Values: bulk modulus, formation energy and elastic constant C33 of 8 crystals that contain titanium, obtained from rev-vdW-DF2 calculations run in CP2K 2026.2. Mean atomic mass comes from the formula, not from the calculations.

```
crystal	mean atomic mass (u)	bulk modulus (GPa)	formation energy (eV/atom)	C33 (GPa)
TiSiC2 (P-6m2)	24.99	162	0.23	174
Ti2Se3S (P3m1)	60.78	41	-1.14	39
TiB2 (P6/mmm)	23.16	255	-1.09	457
TiSeS (P-3m1)	52.97	42	-1.21	39
Hf3TiTe8 (R-3m)	133.68	29	-0.82	37
TiNbN2 (P4/mmm)	42.20	298	-1.58	655
TiAlC2 (P4/mmm)	24.72	217	-0.17	368
TiS2 (CdI2 type)	37.33	45	-1.48	49
```

The highest elastic constant C33 belongs to TiNbN2 (655 GPa), the lowest to Hf3TiTe8 (37 GPa). The elastic constant C33 mostly rises with the bulk modulus: a higher bulk modulus tends to come with a higher elastic constant C33. Averaged over the 3 crystals that contain sulfur, the elastic constant C33 is 42 GPa, against 338 GPa for the remainder.